Minimum direct gap and formation energy for a set of crystals of space group Imm2

For 12 crystals of space group Imm2, we calculated the minimum direct gap and formation energy using r2SCAN+D3(BJ) as implemented in the unnamed plane-wave code, and the results are collected here.

| crystal | minimum direct gap (eV) | formation energy (eV/atom) |
|---|---|---|
| AlB3As4 | 0.382 | 0.4277 |
| InB3N4 | 0.748 | -0.1668 |
| In5AsP3N | 0.253 | -0.2280 |
| Ga3Sb2P | 0.591 | -0.2761 |
| Ga5AsP3N | 0.901 | -0.3941 |
| AlGaInAs3 | 1.057 | -0.4542 |
| Zn4CdTe4Se | 1.601 | -0.5769 |
| MgZn2Te3 | 2.200 | -0.6861 |
| AlB3N4 | 3.360 | -0.9534 |
| LuGaO3 | 3.998 | -2.9090 |
| BaCaZr2O6 | 4.317 | -3.6016 |
| LuYAl2O6 | 5.143 | -3.6499 |

Among these crystals, LuYAl2O6 has the largest minimum direct gap (5.143 eV) and In5AsP3N the smallest (0.253 eV). As a general tendency, the minimum direct gap is smaller in crystals whose formation energy is higher. An exception appears for AlB3As4 and In5AsP3N, where AlB3As4 has the higher formation energy (0.4277 eV/atom against -0.2280 eV/atom) but a larger minimum direct gap (0.382 eV against 0.253 eV). For the 3 crystals that contain oxygen, the minimum direct gap averages 4.486 eV. The other crystals average 1.233 eV.